Table of net spin moment per atom, volume per atom, lattice parameter b and density for crystals of space group P2/m

For 7 crystals of space group P2/m, the table gives the net spin moment per atom, volume per atom, lattice parameter b and density, all calculated in the unnamed plane-wave code at the LDA level. Some of these crystals exist only on paper, and calculations of this kind can't say whether all of them can be made.

| crystal | net moment per atom (μB) | volume per atom (Å³) | b (Å) | density (g/cm³) |
|---|---|---|---|---|
| Fe3CoPd8 | 1.15 | 13.239 | 3.7481 | 11.27 |
| Ta2VWO8 | 0.14 | 10.805 | 2.8347 | 9.28 |
| V3IrO8 | 0.14 | 9.605 | 2.8404 | 6.82 |
| Fe3CoPt8 | 1.11 | 13.626 | 3.7831 | 18.15 |
| Nb2VWO8 | 0.12 | 10.768 | 2.8144 | 7.05 |
| V2IrRuO8 | 0.02 | 9.783 | 2.8592 | 7.40 |
| Fe3CoNi8 | 1.20 | 10.221 | 3.4331 | 9.42 |

The net spin moment per atom ranges from 0.02 μB for V2IrRuO8 up to 1.20 μB for Fe3CoNi8. The net spin moment per atom and the density mostly move together, so a larger net spin moment per atom usually means a higher density. Not every pair fits. The net spin moment per atom of V3IrO8 is larger than that of V2IrRuO8 (0.14 μB against 0.02 μB), and still the density of V3IrO8 is lower (6.82 g/cm³ against 7.40 g/cm³). On average, the net spin moment per atom is 0.11 μB for the 4 crystals that contain vanadium and 1.15 μB for the rest. Here the net spin moment per atom falls steadily as one element moves down its group: Fe3CoNi8 1.20 μB, Fe3CoPd8 1.15 μB, Fe3CoPt8 1.11 μB.